The table lists the minimum direct gaps of 7 crystals that contain silicon, calculated with PW91 in SIESTA 5.4.2. The crystal structures had been relaxed with PBEsol before these calculations. The column for mean atomic mass followed from the composition alone and did not depend on the calculations.

```
crystal           mean atomic mass (u)  minimum direct gap (eV)
ZrSiSn2O8 (P3m1)                    40                    2.762
Si5GeN8 (Pm)                        23                    4.157
Si3C3N8 (Pm)                        17                    2.401
HfSiSn2O8 (P3m1)                    48                    2.733
Zr3SiO8 (Amm2)                      36                    3.516
TiSiSn2O8 (P3m1)                    37                    2.886
GeSiC2 (P3m1)                       31                    2.734
```

The calculations placed Si5GeN8 at the top of the range in minimum direct gap, with 4.157 eV, and Si3C3N8 at the bottom, with 2.401 eV. Within this set of crystals, the minimum direct gap showed no clear dependence on the mean atomic mass. In the series TiSiSn2O8 2.886 eV, ZrSiSn2O8 2.762 eV, HfSiSn2O8 2.733 eV, where only one element changed down its group, the minimum direct gap dropped with each step.